### Calculated layer spacing, work function, mean nearest-neighbour distance and net spin moment per atom for sheets that contain iron

The layer spacing, work function, mean nearest-neighbour distance and net spin moment per atom of 6 sheets that contain iron are given in the table. All of them were obtained from calculations with rVV10 in the unnamed plane-wave code.

```
crystal	form	layer spacing (Å)	work function (eV)	mean nearest-neighbour distance (Å)	net moment per atom (μB)
MnFeCl4	2 layers	5.81	5.83	2.5087	1.500
FeBr2	2 layers	6.20	5.45	2.6391	1.333
CdFeBr4	2 layers	6.21	5.59	2.6915	0.667
MnFeP2Te6	2 layers	6.33	4.68	2.5379	0.269
FeI2	3 layers	6.71	5.18	2.8461	1.333
FeClO	2 layers	7.81	6.56	2.0623	1.339
```

As a rough guide, the crystals whose work function is larger are mostly also the ones whose net spin moment per atom is larger. Compare CdFeBr4 with FeI2: the work function is 5.59 eV for CdFeBr4 and 5.18 eV for FeI2, so CdFeBr4 has the larger work function. Even so, its net spin moment per atom of 0.667 μB is smaller than the 1.333 μB of FeI2. The work function is largest for FeClO (6.56 eV) and smallest for MnFeP2Te6 (4.68 eV).